## Band gaps of crystals of space group R3m that contain sulfur

The table below lists band gaps for 7 crystals of space group R3m that contain sulfur, calculated with mBJ in VASP. The structures used were those relaxed previously with LDA, a separate method. Mean atomic masses follow from the formulas alone and are not part of the computed results.

```
crystal     band gap (eV)  mean atomic mass (u)
Cd2Sn2Se3S          0.441                  91.4
CdHgSeS             1.018                 106.0
SnPbTeS             0.840                 121.4
HgPbTeS             0.758                 141.9
ZnCdSeS             2.729                  72.2
Zn5Se2S3            3.117                  58.1
MgZn4S5             3.954                  44.6
```

The largest band gap in the table is that of MgZn4S5, at 3.954 eV, and the smallest is that of Cd2Sn2Se3S, at 0.441 eV. As a tendency, the crystals whose band gap is larger show a lower mean atomic mass. An exception is found in SnPbTeS and Cd2Sn2Se3S: the band gap of SnPbTeS is larger (0.840 eV against 0.441 eV), but its mean atomic mass of 121.4 u is higher than the 91.4 u of Cd2Sn2Se3S. Averaged over the 3 crystals that contain zinc, the band gap is 3.267 eV, against 0.764 eV for the remaining crystals.

These results say nothing about whether every crystal listed can be synthesised. Several exist only on paper.